Listed below are 9 crystals of three elements together with their Young's modulus and bulk modulus. The values come from MACE-MPA-0 calculations performed in MACE 0.3.16.

| crystal | Young's modulus (GPa) | bulk modulus (GPa) |
|---|---|---|
| In2SeS (P4/mmm) | 40.6 | 28 |
| YAlO3 (Imma) | 213.5 | 179 |
| CoNiGe4 (P4/nmm) | 107.8 | 122 |
| Zr2CO (R-3m) | 264.1 | 224 |
| SnPb2S3 (P-3m1) | 61.5 | 51 |
| Zn2SeS (R3m) | 75.1 | 62 |
| ScInO3 (P-3m1) | 79.3 | 126 |
| LiGaS2 (P3m1) | 55.9 | 45 |
| Al2Pt9Ge (P4/mmm) | 197.9 | 225 |

Of all entries, Zr2CO shows the highest Young's modulus (264.1 GPa). At the other end stands In2SeS, with 40.6 GPa. There is a general tendency for the Young's modulus to increase along with the bulk modulus, with some departures from it. ScInO3 and CoNiGe4 run counter to this tendency. ScInO3 has the higher bulk modulus of the two, 126 GPa against 122 GPa, but a lower Young's modulus, 79.3 GPa against 107.8 GPa. For the 4 entries that contain sulfur, the Young's modulus averages 58.3 GPa. The corresponding mean for the other entries is 172.5 GPa.